Table of density of states near the Fermi level, formation energy and minimum optical phonon frequency for crystals that contain rhodium

The density of states near the Fermi level, formation energy and minimum optical phonon frequency given below were computed for 7 crystals that contain rhodium at the PBEsol level, with the unnamed plane-wave code used for all runs.

| crystal | structure | DOS within 0.2 eV of the Fermi level (states/eV per atom) | formation energy (eV/atom) | min. optical phonon at Γ (cm⁻¹) |
|---|---|---|---|---|
| Pt3Rh | Cu3Au type | 1.8 | -0.01 | 132.8 |
| TaRh | P4/nmm | 0.8 | -0.40 | 119.8 |
| RhSn2 | fluorite | 0.4 | -0.45 | 143.3 |
| TaRh | P4/mmm | 0.7 | -0.48 | 139.9 |
| Al3Cu2Rh | P4/mmm | 0.3 | -0.50 | 116.4 |
| Al3Ni2Rh | P4/mmm | 0.4 | -0.80 | 129.4 |
| Al3RhIr2 | P4/mmm | 0.2 | -0.98 | 94.5 |

The highest formation energy in the table is found for Pt3Rh (-0.01 eV/atom), and the lowest formation energy for Al3RhIr2 (-0.98 eV/atom). On the whole, formation energy increases along with density of states near the Fermi level: where the density of states near the Fermi level is higher, the formation energy is usually higher too. An exception is found for TaRh (P4/mmm) and RhSn2: TaRh (P4/mmm) has the higher density of states near the Fermi level of the two (0.7 states/eV per atom against 0.4 states/eV per atom), yet its formation energy is lower (-0.48 eV/atom against -0.45 eV/atom). The 3 crystals that contain aluminium have a mean formation energy of -0.76 eV/atom. For the remaining crystals it is -0.34 eV/atom.